### Computed density and volume per atom for crystals of two elements

This entry records the density and volume per atom of 9 crystals of two elements. The values came from PBEsol+D4 calculations run in VASP 6.6.1. The mean atomic mass in the table was not calculated in these runs. It follows from the formula.

<table>
<tr><th>crystal</th><th>structure</th><th>mean atomic mass (u)</th><th>density (g/cm³)</th><th>volume per atom (Å³)</th></tr>
<tr><td>Al2O3</td><td>R-3c</td><td>20</td><td>4.0</td><td>8.47</td></tr>
<tr><td>GaN</td><td>rock salt</td><td>42</td><td>7.5</td><td>9.23</td></tr>
<tr><td>ZnO</td><td>Cmmm</td><td>41</td><td>6.0</td><td>11.26</td></tr>
<tr><td>HfC</td><td>rock salt</td><td>95</td><td>13.1</td><td>12.11</td></tr>
<tr><td>CdF2</td><td>fluorite</td><td>50</td><td>6.4</td><td>12.94</td></tr>
<tr><td>MoS2</td><td>R-3m</td><td>53</td><td>5.4</td><td>16.33</td></tr>
<tr><td>MgS</td><td>wurtzite</td><td>28</td><td>2.1</td><td>22.16</td></tr>
<tr><td>PdBi2</td><td>C2/m</td><td>175</td><td>12.0</td><td>24.10</td></tr>
<tr><td>PbSe</td><td>rock salt</td><td>143</td><td>8.6</td><td>27.75</td></tr>
</table>

Crystals with a higher density mostly had a higher mean atomic mass as well. GaN and MoS2 were one exception. Although GaN had the higher density (7.5 g/cm³, against 5.4 g/cm³ for MoS2), its mean atomic mass of 42 u was lower than the 53 u of MoS2. The volume per atom of MoS2 was 16.33 Å³, that of GaN 9.23 Å³. This larger volume outweighed the heavier atoms of MoS2, so MoS2 came out less dense. Density being mean atomic mass over volume per atom, nothing else was needed to explain it. HfC came out with the highest density (13.1 g/cm³), while MgS had the lowest density (2.1 g/cm³).